Below you will find 8 crystals that contain silicon. Their band gap, effective hole mass and effective electron mass were calculated with AM05, and SIESTA was the program used. For the geometry, the structures were taken as relaxed earlier with PBE. Unlike the other columns, the mean atomic mass comes from the formula alone, not from the calculations.

| crystal | mean atomic mass (u) | band gap (eV) | hole mass (mₑ) | electron mass (mₑ) |
|---|---|---|---|---|
| ZrSi5N8 (Pm) | 24.55 | 2.449 | 1.1 | 1.1 |
| TiSi3C4 (P3m1) | 22.52 | 0.985 | 0.7 | 1.0 |
| HfSi5N8 (Pm) | 30.78 | 2.735 | 1.1 | 0.9 |
| Si5PbN8 (Pm) | 32.83 | 1.621 | 1.8 | 0.6 |
| VCoSi (half-Heusler) | 45.99 | 0.548 | 0.7 | 0.4 |
| HfSiSn2O8 (Immm) | 47.67 | 1.685 | 1.7 | 0.3 |
| Si9Ge (R3m) | 32.54 | 0.508 | 0.2 | 0.3 |
| SiSn3O8 (Pmmm) | 42.68 | 0.545 | 1.9 | 0.2 |

The largest effective electron mass belongs to ZrSi5N8, at 1.1 mₑ. At the other end sits SiSn3O8, whose effective electron mass of 0.2 mₑ is the smallest in the table. One trend stands out: when the mean atomic mass is higher, the effective electron mass is in most cases smaller. Exceptions do occur, such as VCoSi compared with Si9Ge. With 45.99 u against 32.54 u, VCoSi has the higher mean atomic mass, but its effective electron mass (0.4 mₑ) is larger than that of Si9Ge (0.3 mₑ). The 3 crystals that contain nitrogen have a mean effective electron mass of 0.9 mₑ. For the others, the mean is 0.4 mₑ.